Calculated values of minimum direct gaps are given for 17 crystals of two elements. The calculations used LDA in SIESTA 5.4.2. Before the calculations, the structures were relaxed using PBEsol. The mean atomic mass column follows directly from each formula and was not calculated.

| crystal | minimum direct gap (eV) | mean atomic mass (u) |
|---|---|---|
| BaF2 (Pnma) | 6.88 | 58 |
| Al2O3 (R-3c) | 6.12 | 20 |
| SiO2 (Pna2_1) | 5.76 | 20 |
| SiO2 (P4_12_12) | 5.54 | 20 |
| SiO2 (rutile) | 5.30 | 20 |
| ZrO2 (Pbcn) | 3.61 | 41 |
| Sc2O3 (R3m) | 3.48 | 28 |
| TiO2 (P6_222) | 3.42 | 27 |
| BP (wurtzite) | 2.76 | 21 |
| MgTe (wurtzite) | 2.43 | 76 |
| ZnS (P6_3mc) | 2.31 | 49 |
| AlSb (wurtzite) | 0.99 | 74 |
| RuS2 (Pa-3) | 0.71 | 55 |
| Si9Ge (Imm2) | 0.70 | 33 |
| WSe3 (P4/mbm) | 0.63 | 105 |
| SiGe3 (P-4m2) | 0.50 | 61 |
| HfC (zinc blende) | 0.20 | 95 |

- Of all the entries, BaF2 has the largest minimum direct gap, at 6.88 eV. The smallest minimum direct gap, 0.20 eV, is found for HfC.
- As a tendency, a larger minimum direct gap goes with a lower mean atomic mass.
- BaF2 and BP run against this: BaF2 has the larger minimum direct gap (6.88 eV against 2.76 eV), yet its mean atomic mass is higher, 58 u against 21 u.
- Splitting the table, the 7 crystals that contain oxygen give a mean minimum direct gap of 4.75 eV, and the rest give 1.81 eV.